Crystals that contain iodine: volume per atom and band gap

We calculated the volume per atom and band gap for 8 crystals that contain iodine using r2SCAN in VASP, and the results are gathered in the table.

| crystal | structure | volume per atom (Å³) | band gap (eV) |
|---|---|---|---|
| InI | zinc blende | 60.2 | 2.2 |
| KTlPb2I6 | Amm2 | 42.6 | 2.7 |
| LaI3 | P6_3/m | 41.1 | 2.6 |
| LiAgBi2I8 | C2/m | 39.7 | 1.2 |
| Cs2GaAuI6 | P4/mmm | 39.5 | 0.0 |
| Mg4PI5 | P-62m | 34.9 | 1.8 |
| LiI | wurtzite | 32.7 | 5.1 |
| Cu3AgI4 | P-43m | 29.1 | 1.6 |

The band gap does not appear to depend in any clear way on the volume per atom for these crystals. The band gap spans a range from 0.0 eV for Cs2GaAuI6 up to 5.1 eV for LiI, which mark the smallest and largest values in the set.